This update covers 11 crystals of four elements, with the effective electron mass, effective hole mass and band gap of each calculated with LMBJ in VASP 6.6.1. For the geometry, we relied on structures relaxed earlier with r2SCAN.

```
crystal             electron mass (mₑ)  hole mass (mₑ)  band gap (eV)
BeCdGe2As4 (I-4)                   0.2            0.18           0.89
AlGaInAs3 (Imm2)                   0.1            0.21           1.36
MgCu2GeTe4 (I-42m)                 0.3            0.24           0.48
GaInAu2S4 (I-42m)                  0.1            0.31           0.46
BaSrHgP2 (Cmc2_1)                  0.3            0.36           1.02
BaSrZnP2 (Cmc2_1)                  0.4            0.44           1.29
AgHgSI (Pmma)                      0.4            1.46           2.13
Si2GeSnO8 (Cmmm)                   0.4            1.62           4.46
Si2SnPbO8 (Cmmm)                   0.3            1.80           2.58
HfSi2SnO8 (Cmmm)                   0.5            1.84           4.67
BaHfAs2O8 (P-3m1)                  0.6            2.59           5.93
```

On the whole, the effective hole mass follows the band gap upward, although some crystals may not fit the trend. BeCdGe2As4 and GaInAu2S4 go against this. The band gap of BeCdGe2As4 is larger (0.89 eV versus 0.46 eV), but its effective hole mass, 0.18 mₑ, is smaller than the 0.31 mₑ of GaInAu2S4. At the top end of the band gap column is BaHfAs2O8 (5.93 eV), and at the bottom end is GaInAu2S4 (0.46 eV). Splitting the table, we find a mean band gap of 4.41 eV for the 4 crystals that contain oxygen and 1.09 eV for the others.